The data set contains 8 crystals that contain sodium. For each, the elastic constant C11, maximum zone-centre phonon frequency without LO shift and Young's modulus were calculated with PBE, using VASP.

\begin{tabular}{lrrrr}
\hline
crystal & structure & C11 (GPa) & max. phonon at Γ, no LO shift (cm⁻¹) & Young's modulus (GPa) \\
\hline
NaLaBiI & P4/mmm & 59.03 & 113 & 43.5 \\
Na2Se & antifluorite & 43.89 & 179 & 37.2 \\
NaBiSeS & R3m & 78.27 & 216 & 55.5 \\
NaSbSeS & R3m & 81.71 & 225 & 57.9 \\
Cs2NaLaCl6 & Fm-3m & 32.14 & 264 & 21.7 \\
NaYS2 & R-3m & 105.11 & 268 & 72.8 \\
NaAgO & P4/mmm & 65.16 & 570 & 71.8 \\
Na2TaNbO6 & P4/m & 223.06 & 867 & 254.5 \\
\hline
\end{tabular}

Of the crystals listed, Na2TaNbO6 has the highest Young's modulus (254.5 GPa) and Cs2NaLaCl6 the lowest (21.7 GPa). Crystals with a higher Young's modulus tend to have a higher elastic constant C11 as well, although the relation is not strict. The tendency does not hold for NaAgO and NaBiSeS. Although the Young's modulus of NaAgO is higher (71.8 GPa compared with 55.5 GPa), its elastic constant C11, 65.16 GPa, is lower than that of NaBiSeS, 78.27 GPa.